**Calculated volume per atom and lattice parameter c of crystals of space group P31m that contain sulfur**

Listed in this table are 13 crystals of space group P31m that contain sulfur, together with their volume per atom and lattice parameter c. All values were calculated with PET-OMAD-S using UPET 0.3.1.

```
crystal        volume per atom (Å³)   c (Å)
AlGa2Ag3S6                   18.213  6.7374
Zn6TeS5                      20.500  6.3464
Na6S5O                       20.742  5.1957
Mg3Zn2CdSe3S3                23.393  6.5716
Mg2Zn3SnSe3S3                23.566  7.0224
Zn3Cd3TeSe3S2                24.913  6.8024
Cd6SeS5                      25.289  6.7677
Cd6TeSe2S3                   27.307  6.9735
Cd6Se5S                      27.557  6.9745
Cd3Hg3TeSe2S3                27.620  6.9873
Zn2CdSn3Se3S3                27.921  7.9757
Cd6Te2SeS3                   28.252  7.0681
Hg3Pb3TeSe2S3                31.471  8.2303
```

The largest volume per atom in the table belongs to Hg3Pb3TeSe2S3 (31.471 Å³). The smallest is that of AlGa2Ag3S6 (18.213 Å³). The volume per atom generally increases with the lattice parameter c. Where the lattice parameter c is larger, the volume per atom is for the most part larger too. An exception is found in Mg2Zn3SnSe3S3 and Cd6TeSe2S3. The lattice parameter c of Mg2Zn3SnSe3S3 is larger (7.0224 Å against 6.9735 Å), but its volume per atom, at 23.566 Å³, is smaller than that of Cd6TeSe2S3, at 27.307 Å³. It should be borne in mind that such calculations do not establish whether all these crystals can be made. Some of them are purely hypothetical.